Fermi velocity and maximum atomic spin moment of crystals of two elements

For 9 crystals of two elements, we calculated the Fermi velocity and maximum atomic spin moment with LDA in SIESTA 5.4.2, and the results are collected in the table below. For the geometries, we relied on an earlier relaxation with rev-vdW-DF2. The mean atomic mass is not a calculated quantity but follows directly from the chemical formula.

```
crystal    structure  mean Fermi velocity (×10⁵ m/s)  mean atomic mass (u)  max. spin moment of an atom (μB)
FeI2       CdI2 type                            0.82                   103                               3.4
CrTe2          P-3m1                            5.10                   102                               2.9
FeSe     zinc blende                            3.48                    67                               0.3
FeSe       NiAs type                            2.60                    67                               2.1
FeSe       rock salt                            2.38                    67                               2.8
FeSe        wurtzite                            2.59                    67                               1.3
CuCl2           C2/m                            2.14                    45                               0.0
MnS2            R-3m                            2.53                    40                               2.6
CrS2       CdI2 type                            2.65                    39                               2.2
```

CrTe2 shows the highest Fermi velocity in the set, 5.10 ×10⁵ m/s, and FeI2 the lowest, 0.82 ×10⁵ m/s. No clear relation between maximum atomic spin moment and Fermi velocity is apparent in this table.